# Crystals that contain tellurium, with calculated elastic constant C33 and Debye temperature

Each row of the table is one of 10 crystals that contain tellurium, and the columns give its elastic constant C33 and Debye temperature. The numbers were calculated in UPET with PET-MAD-S 1.6.

| crystal | structure | C33 (GPa) | elastic Debye temperature (K) |
|---|---|---|---|
| HfTeF2 | P4/mmm | 286.9 | 294.14 |
| BeCdTeSe | P3m1 | 119.0 | 242.05 |
| Zn4CdTeSe4 | R3m | 106.3 | 240.19 |
| ScInTe2 | R-3m | 57.7 | 220.36 |
| ZnCdTe2 | P-4m2 | 60.6 | 190.16 |
| ZnCd3Te3Se | R3m | 75.1 | 166.03 |
| Cd8Te4Se3S | P3m1 | 71.8 | 161.02 |
| Cd5Te4Se | I-4 | 48.5 | 156.80 |
| MgCu2PbTe4 | I-4 | 50.5 | 156.30 |
| LiInTe2 | P3m1 | 38.4 | 143.08 |

As a rule, the elastic constant C33 is higher where the Debye temperature is higher. This is a tendency, not a strict law. Compare ScInTe2 with ZnCd3Te3Se. Although ScInTe2 has the higher Debye temperature (220.36 K, against 166.03 K), its elastic constant C33 of 57.7 GPa is lower than the 75.1 GPa of ZnCd3Te3Se. Of the crystals listed, HfTeF2 has the highest Debye temperature (294.14 K) and LiInTe2 the lowest (143.08 K).